**Maximum gap near the Fermi level and substitution energy in a set of point defects in crystals that contain cadmium**

This table gives calculated values of the maximum gap near the Fermi level and substitution energy for 18 point defects in crystals that contain cadmium, with every calculation done in Quantum ESPRESSO at the PBEsol level.

```
crystal,crystal structure,defect,max. gap near the Fermi level (eV),substitution energy (eV)
In2CdO4,spinel,"P-doped, cell of 28 atoms",0.2,4.949
CdCl2,–,"S-doped, sheet, cell of 36 atoms",3.0,2.686
ZnCdSiO4,I2_12_12_1,"Al-doped, cell of 28 atoms",2.0,2.623
Al2CdS4,spinel,"P-doped, cell of 28 atoms",1.8,2.590
ZnCd3SeS3,Pm,"Ag-doped, cell of 32 atoms",0.9,2.191
Be3CdSe3S,R3m,"N-doped, cell of 32 atoms",2.3,1.903
MgCdSn2O6,R3,"Tl-doped, cell of 40 atoms",1.3,1.727
Cd3HgSe2S2,Pmm2,"P-doped, cell of 32 atoms",0.2,1.724
MgTi2CdO6,R3,"Ta-doped, cell of 40 atoms",3.2,1.467
Mg2Cd3Te5,R3m,"Ga-doped, cell of 30 atoms",0.7,0.930
Cd5SeS4,Cm,"In-doped, cell of 30 atoms",0.8,0.684
SrCdF4,R-3m,"Sc-doped, cell of 24 atoms",3.7,0.664
Cd2SeS,P3m1,"Ga-doped, cell of 32 atoms",0.5,0.632
Sc2CdO4,R3m,"In-doped, cell of 28 atoms",2.6,0.577
ZnCd2Te2Se,P3m1,"S-doped, cell of 24 atoms",0.3,-0.049
Cd4TeSe3,Cm,"S-doped, cell of 32 atoms",0.3,-0.061
MgZn4CdO6,Pmm2,"Ga-doped, cell of 24 atoms",0.4,-0.660
TiCdCl6,–,"Hf-doped, sheet, cell of 32 atoms",2.1,-1.600
```

Of all the crystals in the table, P-doped In2CdO4 has the highest substitution energy at 4.949 eV, while Hf-doped TiCdCl6 has the lowest substitution energy at −1.600 eV. For these crystals, the maximum gap near the Fermi level and the substitution energy vary without any clear connection to each other.